### Table of computed effective hole mass and band gap for crystals that contain aluminium

For 8 crystals that contain aluminium, the table reports the effective hole mass and band gap. All entries come from LDA calculations that we run in SIESTA. The geometries stem from an earlier relaxation at the PBE+D3(BJ) level.

| crystal | structure | hole mass (mₑ) | band gap (eV) |
|---|---|---|---|
| Al4TeSe2S | P3m1 | 0.31 | 0.532 |
| Al4Se3S | P3m1 | 0.43 | 1.070 |
| Al7GaTe4Se4 | R3m | 0.29 | 0.504 |
| AlGaIn2Se3S | P3m1 | 0.20 | 0.494 |
| ZnAl2SiO6 | P-3m1 | 1.37 | 0.611 |
| AlAuSe2 | Pmn2_1 | 0.22 | 0.323 |
| ScAlTeSe2 | R3m | 0.38 | 0.513 |
| AlAuCl4 | C2/m | 2.56 | 1.527 |

The band gap and the effective hole mass follow a common trend: where the band gap is larger, the effective hole mass is usually larger too. One exception is Al4TeSe2S: its band gap is larger than that of ScAlTeSe2 (0.532 eV against 0.513 eV), yet its effective hole mass is smaller (0.31 mₑ against 0.38 mₑ). The largest effective hole mass belongs to AlAuCl4 (2.56 mₑ) and the smallest effective hole mass to AlGaIn2Se3S (0.20 mₑ).